The table below contains 20 crystals that contain aluminium. For each of them it gives the effective hole mass and volume per atom, which were calculated with r2SCAN using VASP 6.6.1.

| crystal | structure | hole mass (mₑ) | volume per atom (Å³) |
|---|---|---|---|
| AlB4N5 | R3m | 0.93 | 6.77 |
| AlBO3 | R-3c | 1.27 | 7.90 |
| Al2GaN3 | I4/mmm | 0.73 | 8.64 |
| CaHfAl2O6 | P4/mmm | 0.83 | 9.64 |
| YAl5N6 | P4/mmm | 0.31 | 9.64 |
| La2ScAlO6 | P4/mmm | 0.77 | 12.03 |
| YAlGa2N4 | I-4 | 1.74 | 12.62 |
| KAlSiO4 | P6_3 | 2.00 | 14.41 |
| AlPO4 | I-4 | 4.05 | 15.44 |
| Al2BAs3 | P3m1 | 0.24 | 19.87 |
| Al2GaInP4 | R3m | 0.32 | 21.67 |
| AlCdPS | R3m | 0.37 | 22.48 |
| GaAlAs2 | Pmn2_1 | 0.20 | 22.83 |
| GaAlAs2 | P-4m2 | 0.20 | 22.83 |
| Al3Ga3SbAs5 | Cm | 0.19 | 23.83 |
| AlGaIn4As6 | Cm | 0.08 | 26.48 |
| AlIn5As6 | Pmm2 | 0.08 | 27.45 |
| AlIn5SbAs3P2 | P1 | 0.14 | 27.52 |
| Zn2AlCuTe4 | Ama2 | 0.27 | 28.02 |
| Al5GaSb6 | P3m1 | 0.17 | 29.45 |

In most cases, a crystal whose volume per atom is larger has an effective hole mass that is smaller, although there are exceptions. Not every pair follows the trend. AlPO4, whose volume per atom is larger than that of Al2GaN3 (15.44 Å³ versus 8.64 Å³), has an effective hole mass of 4.05 mₑ, which is larger than the 0.73 mₑ found for Al2GaN3.

A further exception is Zn2AlCuTe4 compared with Al3Ga3SbAs5: Zn2AlCuTe4 has the larger volume per atom (28.02 Å³ against 23.83 Å³), yet its effective hole mass of 0.27 mₑ is larger than the 0.19 mₑ found for Al3Ga3SbAs5. If the table is split into the 5 crystals that contain oxygen and the rest, the mean effective hole mass is 1.78 mₑ for the first group and 0.40 mₑ for the second.